For 6 crystals that contain iodine, we collect here the Young's modulus and longitudinal speed of sound as obtained from LDA calculations carried out in the unnamed plane-wave code.

| crystal | Young's modulus (GPa) | longitudinal speed of sound (km/s) |
|---|---|---|
| Ba4I7Cl (Pm) | 27.71 | 2.78 |
| Pb4ICl7 (Pm) | 35.72 | 2.81 |
| Ba2I2O (Ibam) | 28.87 | 2.88 |
| Ba4I5Cl3 (Pm) | 33.15 | 3.03 |
| Ba4ICl7 (Pm) | 40.67 | 3.67 |
| Sr4ICl7 (Pm) | 44.93 | 4.10 |

A higher Young's modulus generally goes along with a higher longitudinal speed of sound in this set. Among the departures from this tendency is Pb4ICl7. Its Young's modulus of 35.72 GPa exceeds the 28.87 GPa of Ba2I2O, whereas its longitudinal speed of sound (2.81 km/s) is lower than the 2.88 km/s found for Ba2I2O. In terms of longitudinal speed of sound, the table spans from Ba4I7Cl, at 2.78 km/s, up to Sr4ICl7, at 4.10 km/s.